Using GPAW 26.7.0 with LDA, we computed the electron affinity, ionisation energy and band gap of 13 sheets that contain bromine. The table gives the values. All calculations started from structures that had been relaxed with PBE+D3(BJ).

| crystal | form | electron affinity (eV) | ionisation energy (eV) | band gap (eV) |
|---|---|---|---|---|
| MgZnBr4 | 3 layers | 4.1 | 7.39 | 3.32 |
| AuBr | 5 layers | 4.1 | 5.52 | 1.39 |
| NiBr2 | single layer | 5.5 | 5.98 | 0.43 |
| PtPBr | 3 layers | 4.9 | 5.35 | 0.45 |
| BiBr3 | 2 layers | 4.3 | 6.98 | 2.69 |
| YBr3 | 2 layers | 3.9 | 7.49 | 3.59 |
| Nb3Br8 | 2 layers | 4.5 | 4.76 | 0.23 |
| NbIBrO | 2 layers | 4.8 | 5.42 | 0.65 |
| LiInI2Br2 | single layer | 5.0 | 6.65 | 1.60 |
| GaAgBr4 | 2 layers | 5.1 | 6.22 | 1.07 |
| AgSbBr4 | single layer | 4.9 | 6.21 | 1.30 |
| InBr3 | 2 layers | 4.5 | 7.01 | 2.47 |
| NbInP2Br2 | single layer | 5.7 | 6.04 | 0.36 |

At the top of the range for band gap was YBr3 with 3.59 eV. At the bottom was Nb3Br8 with 0.23 eV. Crystals with a higher ionisation energy mostly had a larger band gap as well, though not in every case.

The trend did not hold for NbInP2Br2 and NbIBrO: NbInP2Br2 had the higher ionisation energy (6.04 eV, against 5.42 eV for NbIBrO), but its band gap, 0.36 eV, was smaller than that of NbIBrO, 0.65 eV. For the 3 crystals that contain niobium, the mean band gap came to 0.41 eV, compared with 1.83 eV for the others.